**Maximum atomic spin moment and gap between filled and empty levels of point defects in crystals that contain magnesium: calculated values**

I ran WC calculations in SIESTA for 10 point defects in crystals that contain magnesium, and the table gives their maximum atomic spin moment and gap between filled and empty levels. For the structures, I used the result of a relaxation with r2SCAN done before these runs.

| crystal | crystal structure | defect | max. spin moment of an atom (μB) | gap between filled and empty levels (eV) |
|---|---|---|---|---|
| Mg2Si | antifluorite | Mg-on-Si antisite, cell of 48 atoms | 0.00 | 0.00 |
| MgSe | wurtzite | Ge-doped, cell of 48 atoms | 1.12 | 0.00 |
| MgSiO3 | R-3 | In-doped, cell of 40 atoms | 0.10 | 0.00 |
| Mg2Zn3O5 | Cm | 16.7% Au | 0.32 | 0.05 |
| MgInBr3 | Pnma | 4.17% Te | 0.43 | 0.16 |
| La2MgGeO6 | R-3 | Sb-doped, cell of 70 atoms | 0.26 | 0.18 |
| K2MgZnF6 | Fm-3m | 14.3% Tl | 0.37 | 0.20 |
| Mg2SeS | R3m | Mg vacancy (next to 1 S and 3 Se), cell of 31 atoms | 0.58 | 0.23 |
| Mg5Te3Se2 | R-3m | Mn-doped, cell of 30 atoms | 4.55 | 0.46 |
| MgTe | wurtzite | Ti-doped, cell of 48 atoms | 1.77 | 0.72 |

The gap between filled and empty levels and the maximum atomic spin moment tend to move together in this set: crystals with a larger gap between filled and empty levels usually have a larger maximum atomic spin moment. The tendency does not hold for Sb-doped La2MgGeO6 and Ge-doped MgSe. With 0.18 eV against 0.00 eV, Sb-doped La2MgGeO6 has the larger gap between filled and empty levels, but its maximum atomic spin moment, 0.26 μB, is smaller than that of Ge-doped MgSe, 1.12 μB.